The density of states near the Fermi level and degree of spin polarisation near the Fermi level shown for these 8 crystals with the cubic perovskite structure come from PBE calculations run in SIESTA 5.4.2. Relaxation of the crystal structures was done first, with PBEsol. Unlike the other columns, the mean atomic mass follows directly from the formula.

\begin{tabular}{lrrr}
\hline
crystal & DOS within 0.2 eV of the Fermi level (states/eV per atom) & mean atomic mass (u) & degree of spin polarisation (\%) \\
\hline
SrFeO3 & 0.211 & 38 & 25.75 \\
SrCoO3 & 0.642 & 39 & 74.81 \\
ScFeS3 & 0.908 & 39 & 68.31 \\
YMnS3 & 0.252 & 48 & 15.99 \\
YFeS3 & 0.797 & 48 & 68.84 \\
LaFeO3 & 0.447 & 49 & 57.71 \\
LaFeS3 & 0.733 & 58 & 68.96 \\
BiFeO3 & 0.479 & 63 & 57.30 \\
\hline
\end{tabular}

In most cases, a crystal with a higher degree of spin polarisation near the Fermi level also has a higher density of states near the Fermi level. SrCoO3 runs against this: its degree of spin polarisation near the Fermi level is higher than that of ScFeS3 (74.81 % against 68.31 %), yet its density of states near the Fermi level is lower (0.642 states/eV per atom against 0.908 states/eV per atom). Down one group of the periodic table, the degree of spin polarisation near the Fermi level rises at every step: ScFeS3 68.31 %, YFeS3 68.84 %, LaFeS3 68.96 %.